### A table of crystals that contain aluminium with their formation energy and volume per atom

Below are the formation energy and volume per atom of 9 crystals that contain aluminium. We calculated them with PBE, using VASP 6.6.1. Bear in mind that the mean atomic mass is not a computed value. The formula fixes it.

| crystal | structure | formation energy (eV/atom) | volume per atom (Å³) | mean atomic mass (u) |
|---|---|---|---|---|
| Al2BP3 | Pm | −0.35 | 17.6 | 26.3 |
| La2Al9Co3 | Cmcm | −0.49 | 16.8 | 49.8 |
| Al3Co2Rh | P-3m1 | −0.74 | 12.3 | 50.3 |
| Sr2AlNi2 | Fdd2 | −0.18 | 22.7 | 63.9 |
| AlAg | Cmmm | 0.00 | 17.3 | 67.4 |
| Pr2Al2NiCu | Pm | −0.43 | 20.5 | 76.3 |
| AlGa3Sb2As2 | P3m1 | −0.23 | 26.8 | 78.7 |
| Dy6AlIn6Fe16 | Fm-3m | 0.02 | 17.4 | 89.1 |
| AlCd2Ag | F-43m | 0.13 | 20.2 | 89.9 |

Crystals with a higher mean atomic mass tend to have a higher formation energy as well. The rule is not strict. Compare Al3Co2Rh and Al2BP3. Al3Co2Rh has the higher mean atomic mass, 50.3 u against 26.3 u. But its formation energy, −0.74 eV/atom, is lower than the −0.35 eV/atom of Al2BP3. The formation energy ranges from −0.74 eV/atom for Al3Co2Rh to 0.13 eV/atom for AlCd2Ag. PBE usually gives volumes slightly larger than measured. Densities therefore come out slightly too low.